The formation energy and mean nearest-neighbour distance of 8 crystals that contain magnesium are listed below. They were computed with UPET, using PET-MAD-S 1.6.

```json
[
  {"crystal": "Mg2ZnTe3 (I-4m2)", "formation energy (eV/atom)": -0.9106, "mean nearest-neighbour distance (Å)": 2.73},
  {"crystal": "Mg3Cd4Te6Se (Cm)", "formation energy (eV/atom)": -0.8282, "mean nearest-neighbour distance (Å)": 2.76},
  {"crystal": "BaSrMg4Bi4 (P-3m1)", "formation energy (eV/atom)": -0.7895, "mean nearest-neighbour distance (Å)": 3.08},
  {"crystal": "MgZn3Hg2Se6 (P1)", "formation energy (eV/atom)": -0.7551, "mean nearest-neighbour distance (Å)": 2.50},
  {"crystal": "Li2MgHg (Heusler)", "formation energy (eV/atom)": -0.2511, "mean nearest-neighbour distance (Å)": 2.84},
  {"crystal": "MgZn3P2S (P4/mmm)", "formation energy (eV/atom)": -0.2030, "mean nearest-neighbour distance (Å)": 2.47},
  {"crystal": "CaMg2 (P6_3/mmc)", "formation energy (eV/atom)": -0.1414, "mean nearest-neighbour distance (Å)": 3.29},
  {"crystal": "Mg3SbH3 (Pm-3m)", "formation energy (eV/atom)": 0.2168, "mean nearest-neighbour distance (Å)": 2.62}
]
```

For these crystals, the mean nearest-neighbour distance and the formation energy appear unrelated. The mean nearest-neighbour distance is largest for CaMg2, with 3.29 Å. It is smallest for MgZn3P2S, with 2.47 Å. These results say nothing about whether each crystal can be made. Some have so far only been described on paper.